Calculated outward shift of the neighbours, defect formation energy and maximum shift of a host atom of indium vacancies

The table lists 14 indium vacancies with their outward shift of the neighbours, defect formation energy and maximum shift of a host atom. All values were calculated with PBE+D3(BJ) in GPAW 26.7.0.

| crystal | crystal structure | defect | mean outward shift of neighbours (Å) | defect formation energy (eV) | max. shift of a host atom (Å) |
|---|---|---|---|---|---|
| Ga2In2TeSe3 | P3m1 | In vacancy (next to 1 Ga and 3 Te), cell of 31 atoms | -0.259 | 1.091 | 1.94 |
| InSe | P-6m2 | In vacancy (site 2 of 2), cell of 31 atoms | -0.747 | 1.579 | 1.35 |
| GaIn3Te2Se2 | P3m1 | In vacancy (site 3 of 3), cell of 31 atoms | -0.757 | 1.873 | 1.33 |
| Ga2InSe3 | P3m1 | In vacancy (site 2 of 2), cell of 35 atoms | -0.666 | 2.287 | 1.29 |
| In4Se3S | P3m1 | In vacancy (site 2 of 4), cell of 31 atoms | -0.755 | 2.464 | 1.33 |
| GaIn3Se3S | P3m1 | In vacancy (site 1 of 3), cell of 31 atoms | -0.774 | 2.481 | 1.33 |
| Ga3InSe2S2 | P3m1 | In vacancy, cell of 31 atoms | -0.377 | 2.515 | 1.64 |
| GaInSeS | P3m1 | In vacancy (next to 1 In and 3 S), cell of 47 atoms | -0.778 | 2.524 | 1.37 |
| GaIn3Se4 | P3m1 | In vacancy (site 3 of 3), cell of 31 atoms | -0.761 | 2.566 | 1.35 |
| GaInSe2 | P-6m2 | In vacancy, cell of 31 atoms | -0.776 | 2.584 | 1.34 |
| GaInS2 | P-6m2 | In vacancy, cell of 31 atoms | -0.780 | 2.690 | 1.34 |
| GaIn3Se2S2 | P3m1 | In vacancy (next to 1 In and 3 Se), cell of 31 atoms | -0.791 | 2.783 | 1.23 |
| Ga3InSe4 | P3m1 | In vacancy, −1% biaxial strain in the (0001) plane, cell of 31 atoms | 0.060 | 2.927 | 1.23 |
| Zn3In2S6 | P3m1 | In vacancy (6-fold site), cell of 32 atoms | -0.103 | 4.890 | 0.17 |

No clear link between the outward shift of the neighbours and the defect formation energy appears in these results.